## Crystals that contain germanium: elastic constant C11, bulk modulus and mean nearest-neighbour distance

Listed here are 11 crystals that contain germanium with their elastic constant C11, bulk modulus and mean nearest-neighbour distance, all calculated with PET-OMAD-S using UPET.

| crystal | C11 (GPa) | bulk modulus (GPa) | mean nearest-neighbour distance (Å) |
|---|---|---|---|
| HfSiGe4N8 (R3m) | 442.4 | 240.4 | 1.930 |
| NbRhGe (half-Heusler) | 270.6 | 188.8 | 2.557 |
| Si13Ge (R3) | 160.0 | 86.3 | 2.354 |
| Si2Ge (P-3m1) | 151.1 | 80.4 | 2.367 |
| Si5Ge7 (P3) | 136.1 | 73.0 | 2.384 |
| Si7GeSn2 (R3m) | 123.1 | 70.6 | 2.397 |
| LiBe2Ge2 (P4/nmm) | 115.1 | 71.0 | 2.382 |
| VGe2Sb (R3m) | 112.0 | 79.1 | 2.570 |
| Si3Ge3Sn2 (P3m1) | 106.2 | 62.8 | 2.473 |
| SiGe2Pb (I-42d) | 80.4 | 55.1 | 2.491 |
| TaGe2Sn (P3m1) | 65.4 | 54.6 | 2.543 |

On the whole, a higher bulk modulus goes with a higher elastic constant C11. One departure from the tendency involves VGe2Sb and Si7GeSn2. Although VGe2Sb has the higher bulk modulus of the two, at 79.1 GPa against 70.6 GPa, its elastic constant C11 of 112.0 GPa is lower than the 123.1 GPa of Si7GeSn2. The highest bulk modulus in the table belongs to HfSiGe4N8, at 240.4 GPa, and the lowest to TaGe2Sn, at 54.6 GPa.